### Table: density of states near the Fermi level and outward shift of the neighbours of magnesium vacancies

The 8 magnesium vacancies in the following table were each treated with PBEsol in the unnamed code, and the table shows the calculated density of states near the Fermi level and outward shift of the neighbours.

```
crystal,crystal structure,defect,DOS within 0.4 eV of the Fermi level (states/eV per atom),mean outward shift of neighbours (Å)
LiMg14Zr,Amm2,"Mg vacancy (site 2 of 7), cell of 31 atoms",0.5,-0.03
Li2Mg2BiAs,Pmm2,"Mg vacancy (11-fold site), cell of 35 atoms",0.2,-0.02
Mg6GaSb,Pmm2,"Mg vacancy (site 4 of 4), cell of 31 atoms",0.4,-0.06
LaMg7,P4/mmm,"Mg vacancy (site 3 of 4), +2% biaxial strain in the (001) plane, cell of 63 atoms",0.6,-0.26
Mg4Pd3,R-3,"Mg vacancy (next to 2 Mg and 6 Pd), cell of 27 atoms",0.4,-0.31
LiMg7,P-6m2,"Mg vacancy (site 2 of 3), +0.5% biaxial strain in the (0001) plane, cell of 47 atoms",0.4,-0.03
CaMg2,P6_3/mmc,"Mg vacancy (12-fold site), cell of 35 atoms",0.7,0.00
LiMg14Sn,Amm2,"Mg vacancy (site 6 of 7), cell of 31 atoms",0.4,-0.04
```

In this table there is no clear relation between the density of states near the Fermi level and the outward shift of the neighbours. The Mg vacancy in CaMg2 has the largest outward shift of the neighbours in the table, at 0.00 Å, whereas the smallest outward shift of the neighbours belongs to the Mg vacancy in Mg4Pd3, at -0.31 Å.